What follows is a table of 8 crystals of the CsCl type. The degree of spin polarisation near the Fermi level, maximum atomic spin moment and Fermi velocity given for each were calculated in Quantum ESPRESSO with r2SCAN. The crystal structures had been relaxed beforehand with another method, PBEsol.

<table>
<tr><th>crystal</th><th>degree of spin polarisation (%)</th><th>max. spin moment of an atom (μB)</th><th>mean Fermi velocity (×10⁵ m/s)</th></tr>
<tr><td>TiCu</td><td>18</td><td>0.67</td><td>3.99</td></tr>
<tr><td>BeCo</td><td>75</td><td>0.75</td><td>3.56</td></tr>
<tr><td>CuRh</td><td>68</td><td>1.01</td><td>4.84</td></tr>
<tr><td>CoCu</td><td>66</td><td>1.89</td><td>3.62</td></tr>
<tr><td>AlFe</td><td>76</td><td>2.21</td><td>3.00</td></tr>
<tr><td>FeNi</td><td>77</td><td>3.23</td><td>3.17</td></tr>
<tr><td>FePd</td><td>74</td><td>3.43</td><td>3.52</td></tr>
<tr><td>MnZn</td><td>45</td><td>3.71</td><td>5.86</td></tr>
</table>

Between the degree of spin polarisation near the Fermi level and the maximum atomic spin moment no clear relation can be seen in this table. In degree of spin polarisation near the Fermi level, BeCo and FePd are almost alike, at 75 % and 74 %. In maximum atomic spin moment they are not: BeCo has 0.75 μB, FePd has 3.43 μB.